Calculated band gaps for crystals of space group Pm

The table lists the band gaps of 12 crystals of space group Pm, calculated with HSE06+D3(BJ) in VASP. The calculations were carried out on structures relaxed with PBE+D3(BJ). Unlike the other columns, the mean atomic mass was derived from the formula rather than calculated.

| crystal | mean atomic mass (u) | band gap (eV) |
|---|---|---|
| BiSb3Te6 | 134 | 0.3 |
| Bi2SbAsTe3Se3 | 123 | 0.2 |
| In4Te3S | 109 | 0.7 |
| In4TeSe2S | 97 | 1.0 |
| GaIn3Se4 | 91 | 1.1 |
| In4Se3S | 91 | 1.2 |
| GaInSe2 | 86 | 1.2 |
| Sb4Se3S3 | 82 | 1.4 |
| GaInSeS | 74 | 1.6 |
| Al3B5Sb8 | 69 | 0.0 |
| SbAsF6 | 39 | 6.0 |
| Al3B5N8 | 15 | 2.7 |

- The band gap ranged from 0.0 eV for Al3B5Sb8 to 6.0 eV for SbAsF6.
- The data showed a general tendency for the band gap to be smaller where the mean atomic mass was higher.
- One deviation concerned GaIn3Se4 and Al3B5Sb8. Although GaIn3Se4 had the higher mean atomic mass, with 91 u against 69 u, its band gap (1.1 eV) was larger than that of Al3B5Sb8 (0.0 eV).

The calculations did not show that all of the crystals can be prepared. Some of them exist only on paper.